This table records the entropy at 298 K and shear modulus obtained for 15 crystals of two elements. All values were calculated with PBEsol in VASP 6.6.1.

```
crystal,structure,entropy at 298 K (J/(K·mol of atoms)),shear modulus (GPa)
AlN,R3m,10.1,120.1
TiN,P6_3/mmc,14.6,101.8
TiO,NiAs type,16.4,177.4
Si7Ge,Amm2,21.1,60.6
Al5Mo,P6_322,23.0,100.0
Si3Ge,Fmm2,23.4,43.5
Ni4Mo,I4/m,27.9,100.9
PdS,P4_2/mmc,27.9,20.2
Al2Se3,R-3c,29.9,41.6
Mg2Ge,Pnma,32.6,25.0
TiCu,Pnma,33.1,46.6
Ta3Au,Fm-3m,41.5,58.1
BaSe3,P-42_1m,43.3,23.4
PbTe,rock salt,54.6,27.1
SnPb3,Cu3Au type,61.1,12.7
```

The highest entropy at 298 K was found for SnPb3, at 61.1 J/(K·mol of atoms). The lowest entropy at 298 K belonged to AlN, at 10.1 J/(K·mol of atoms). A higher entropy at 298 K generally went together with a lower shear modulus. Ta3Au and PdS did not follow this tendency. Ta3Au had the higher entropy at 298 K of the two (41.5 J/(K·mol of atoms) against 27.9 J/(K·mol of atoms)), but its shear modulus of 58.1 GPa was higher than the 20.2 GPa of PdS.